Table of net spin moment per atom and mean nearest-neighbour distance for crystals that contain zirconium

This table contains calculated net spin moment per atom and mean nearest-neighbour distance for 6 crystals that contain zirconium. Method: PBEsol. Code: VASP 6.6.1.

```json
[
  {"crystal": "ZrCo6Pt4Si2 (P-6m2)", "net moment per atom (μB)": 0.631, "mean nearest-neighbour distance (Å)": 2.491},
  {"crystal": "Zr2CrN (P6_3/mmc)", "net moment per atom (μB)": 0.493, "mean nearest-neighbour distance (Å)": 2.403},
  {"crystal": "BaSrZrRuO6 (F-43m)", "net moment per atom (μB)": 0.200, "mean nearest-neighbour distance (Å)": 2.163},
  {"crystal": "ZrMn2PbO6 (R3)", "net moment per atom (μB)": 0.200, "mean nearest-neighbour distance (Å)": 2.001},
  {"crystal": "SrZrRuPbO6 (I-4)", "net moment per atom (μB)": 0.200, "mean nearest-neighbour distance (Å)": 2.114},
  {"crystal": "ZrTi2NbO8 (Pmm2)", "net moment per atom (μB)": 0.063, "mean nearest-neighbour distance (Å)": 1.969}
]
```

No crystal in the table exceeds ZrCo6Pt4Si2 in mean nearest-neighbour distance (2.491 Å), and none falls below ZrTi2NbO8 (1.969 Å). The table shows a broad positive relation between net spin moment per atom and mean nearest-neighbour distance: a larger net spin moment per atom usually accompanies a larger mean nearest-neighbour distance.